Listed below are 14 films with (100) faces together with their electron affinity, ionisation energy and band gap. Each value comes from a calculation with PBE in CP2K 2026.2. Structural relaxation was done in advance with PBEsol, and these calculations start from the relaxed structures.

| crystal | crystal structure | film | electron affinity (eV) | ionisation energy (eV) | band gap (eV) |
|---|---|---|---|---|---|
| Al5Sb2P3(100) | I-4m2 | 4.1 Å | 3.898 | 5.09 | 1.2 |
| Si5Ge(100) | Imm2 | 3.9 Å, H-capped | 2.816 | 4.97 | 2.2 |
| BaHCl(100) | P4/nmm | 8.7 Å | 1.241 | 4.83 | 3.6 |
| Al2B3N5(100) | C2 | 12.5 Å | 2.133 | 5.69 | 3.6 |
| Ga3SbAs2(100) | I-4m2 | 8.2 Å | 3.955 | 4.63 | 0.7 |
| TiSiO4(100) | Cmmm | 12.5 Å | 6.272 | 7.54 | 1.3 |
| Al4GaAs5(100) | I-4 | 18.0 Å | 4.308 | 4.96 | 0.7 |
| SrHfO3(100) | I4/mcm | 11.4 Å | 2.129 | 6.07 | 3.9 |
| TiO2(100) | P2_1/c | 4.7 Å | 5.255 | 7.67 | 2.4 |
| MgSiO3(100) | Pnma | 4.9 Å | 2.656 | 5.98 | 3.3 |
| ScAlO3(100) | C2/m | 18.5 Å | 2.318 | 6.49 | 4.2 |
| AlBN2(100) | Pmn2_1 | 9.9 Å | 2.226 | 5.21 | 3.0 |
| ZrTiO4(100) | I-4m2 | 7.8 Å | 3.823 | 6.80 | 3.0 |
| Sn4PbSe5(100) | I4/mmm | 8.5 Å | 3.771 | 4.47 | 0.7 |

- In most cases, a larger electron affinity goes together with a smaller band gap.
- Compare TiO2(100) and Sn4PbSe5(100): the electron affinity is larger for TiO2(100) (5.255 eV as opposed to 3.771 eV), yet the band gap of TiO2(100) is larger, at 2.4 eV against 0.7 eV.
- Two crystals with nearly equal electron affinity are Al5Sb2P3(100) (3.898 eV) and ZrTiO4(100) (3.823 eV). Their band gap still differs clearly: 1.2 eV for Al5Sb2P3(100), 3.0 eV for ZrTiO4(100).